**Calculated change in volume per atom, distance to the site's neighbours and substitution energy for lead-doped crystals**

Calculations with PBE in the unnamed plane-wave code gave the change in volume per atom, distance to the site's neighbours and substitution energy of the 9 lead-doped crystals listed here.

<table>
<tr><th>crystal</th><th>crystal structure</th><th>defect</th><th>change in volume (%)</th><th>mean distance to neighbours (Å)</th><th>substitution energy (eV)</th></tr>
<tr><td>Sc6In2CN</td><td>Fm-3m</td><td>Pb-doped, cell of 40 atoms</td><td>0.1</td><td>3.21</td><td>0.061</td></tr>
<tr><td>InAlN2</td><td>I-42d</td><td>Pb-doped, cell of 32 atoms</td><td>1.5</td><td>2.30</td><td>2.115</td></tr>
<tr><td>ZrHfN2</td><td>P-1</td><td>Pb-doped, cell of 32 atoms</td><td>2.8</td><td>2.49</td><td>6.674</td></tr>
<tr><td>Ta6In5</td><td>P6_3/mmc</td><td>Pb-doped, cell of 44 atoms</td><td>0.2</td><td>3.02</td><td>0.664</td></tr>
<tr><td>GaInSbAs</td><td>Pmm2</td><td>Pb-doped, cell of 32 atoms</td><td>2.5</td><td>2.90</td><td>0.896</td></tr>
<tr><td>PtIrMo6</td><td>Pm-3</td><td>Pb-doped, cell of 32 atoms</td><td>1.3</td><td>2.87</td><td>2.368</td></tr>
<tr><td>Ti2SeS</td><td>Imm2</td><td>Pb-doped, cell of 32 atoms</td><td>4.5</td><td>2.79</td><td>4.654</td></tr>
<tr><td>Sc3In2N5</td><td>C2/m</td><td>Pb-doped, cell of 30 atoms</td><td>2.0</td><td>2.42</td><td>2.360</td></tr>
<tr><td>Ti6CN5</td><td>Cmmm</td><td>Pb-doped, cell of 24 atoms</td><td>6.7</td><td>2.34</td><td>9.000</td></tr>
</table>

No crystal in the table exceeded Pb-doped Sc6In2CN in distance to the site's neighbours, which came to 3.21 Å, and none fell below Pb-doped InAlN2, at 2.30 Å. A higher substitution energy mostly went together with a smaller distance to the site's neighbours. An exception was Pb-doped ZrHfN2: its substitution energy of 6.674 eV was higher than the 2.115 eV of Pb-doped InAlN2, yet its distance to the site's neighbours, 2.49 Å, was larger than that of Pb-doped InAlN2, 2.30 Å. The tendency did not hold for Pb-doped Ti2SeS and Pb-doped Sc3In2N5 either. Of the two, Pb-doped Ti2SeS had the higher substitution energy (4.654 eV, against 2.360 eV for Pb-doped Sc3In2N5), and yet the distance to the site's neighbours of Pb-doped Ti2SeS, 2.79 Å, was larger than the 2.42 Å of Pb-doped Sc3In2N5.

Defect energies were calculated for neutral defects, with atoms exchanged with the pure elements.